## Calculated elastic constant C44, Debye temperature and effective electron mass for crystals of space group I4_1/amd

Calculated with PBEsol in VASP 6.6.1, the elastic constant C44, Debye temperature and effective electron mass of 8 crystals of space group I4_1/amd are listed here.

```
crystal  C44 (GPa)  elastic Debye temperature (K)  electron mass (mₑ)
BSbO4          136                            737                 0.3
BaLi4N2         10                            356                 0.3
YSbO4           52                            403                 0.4
YAsO4           62                            485                 0.5
YVO4            46                            487                 1.1
SrCrO4          24                            323                 1.3
YPO4            74                            564                 1.4
TaGaO4          79                            492                 1.5
```

The effective electron mass falls at every step of YPO4 1.4 mₑ, YAsO4 0.5 mₑ, YSbO4 0.4 mₑ, where a single element is replaced by the next one down its group. In these data, elastic constant C44 does not follow effective electron mass in any clear way.